Crystals of space group P-3m1: density, basal-plane lattice thermal conductivity at 300 K and volume per atom

Below are 8 crystals of space group P-3m1 with their density, basal-plane lattice thermal conductivity at 300 K and volume per atom. The values come from PET-OMAD-S+D3(BJ) calculations in UPET.

| crystal | density (g/cm³) | basal-plane lattice thermal conductivity at 300 K (W/(m K)) | volume per atom (Å³) |
|---|---|---|---|
| AlIn2N3 | 7.603 | 9.5 | 10.87 |
| Sc2Ga3InN6 | 6.701 | 8.3 | 10.28 |
| Y3Sc2InN6 | 6.094 | 11.6 | 12.61 |
| La2SO2 | 5.994 | 10.2 | 18.94 |
| CaZn2As2 | 5.481 | 5.9 | 19.43 |
| Sc2Al3InN6 | 5.264 | 16.5 | 9.72 |
| BaMg2Sb2 | 4.735 | 6.4 | 30.12 |
| CaMg2Sb2 | 4.191 | 6.1 | 26.32 |

Where the basal-plane lattice thermal conductivity at 300 K is higher, the volume per atom is mostly smaller. Y3Sc2InN6 and Sc2Ga3InN6 go against this: Y3Sc2InN6 has the higher basal-plane lattice thermal conductivity at 300 K (11.6 W/(m K) against 8.3 W/(m K)), yet its volume per atom is larger (12.61 Å³ against 10.28 Å³).